The table lists the density and volume per atom of 8 crystals of two elements, calculated with B3LYP in VASP 6.6.1. The mean atomic mass is derived from the formula of each crystal and is not a calculated quantity.

| crystal | structure | density (g/cm³) | volume per atom (Å³) | mean atomic mass (u) |
|---|---|---|---|---|
| BAs | zinc blende | 5.1 | 14.05 | 42.9 |
| PbSe | rock salt | 7.6 | 31.15 | 143.1 |
| HfB | rock salt | 11.0 | 14.34 | 94.7 |
| PbS | WC type | 7.0 | 28.43 | 119.6 |
| ScS | rock salt | 3.5 | 18.19 | 38.5 |
| PbS | rock salt | 7.1 | 28.10 | 119.6 |
| PbTe | rock salt | 7.5 | 36.95 | 167.4 |
| TaN | WC type | 14.7 | 11.01 | 97.5 |

PbTe shows the largest volume per atom, 36.95 Å³, while TaN shows the smallest volume per atom, 11.01 Å³. In most cases, a higher mean atomic mass goes with a larger volume per atom. The tendency does not hold for TaN and ScS. Although TaN has the higher mean atomic mass, 97.5 u compared with 38.5 u, its volume per atom of 11.01 Å³ is smaller than the 18.19 Å³ of ScS. The 4 crystals that contain lead have a mean volume per atom of 31.16 Å³, the others one of 14.40 Å³.